Volume per atom and density of crystals of space group P6_3mc

These 13 crystals of space group P6_3mc are listed with their volume per atom and density, which we calculated with SevenNet-l3i5 in SevenNet. The formula alone gives the mean atomic mass. It does not depend on the calculations.

```
crystal	volume per atom (Å³)	mean atomic mass (u)	density (g/cm³)
SmCuSn	22.72	110.9	8.104
ScAuGe	19.10	104.9	9.113
ZnTe	29.62	96.5	5.409
CdS	26.22	72.2	4.575
ZnSe	23.68	72.2	5.060
MgCd2S3	25.18	57.6	3.795
Ga2InN3	13.15	49.4	6.234
ZnS	20.25	48.7	3.994
ZnO	12.40	40.7	5.448
VGaC2	12.12	36.2	4.957
Mg2Ti3O8	11.20	24.6	3.650
Sc2BN3	11.78	23.8	3.353
AlPO4	17.85	20.3	1.891
```

The highest density belongs to ScAuGe, at 9.113 g/cm³, and the lowest density to AlPO4, at 1.891 g/cm³. On the whole, the crystals with a higher mean atomic mass are also the ones with a higher density.

Take CdS and ZnO: the mean atomic mass is higher for CdS (72.2 u against 40.7 u), but the density is lower (4.575 g/cm³ against 5.448 g/cm³). Why is CdS less dense than ZnO when its atoms are heavier? Density is mean atomic mass over volume per atom. The volume per atom of CdS is 26.22 Å³, against 12.40 Å³ for ZnO, and that more than cancels the extra mass.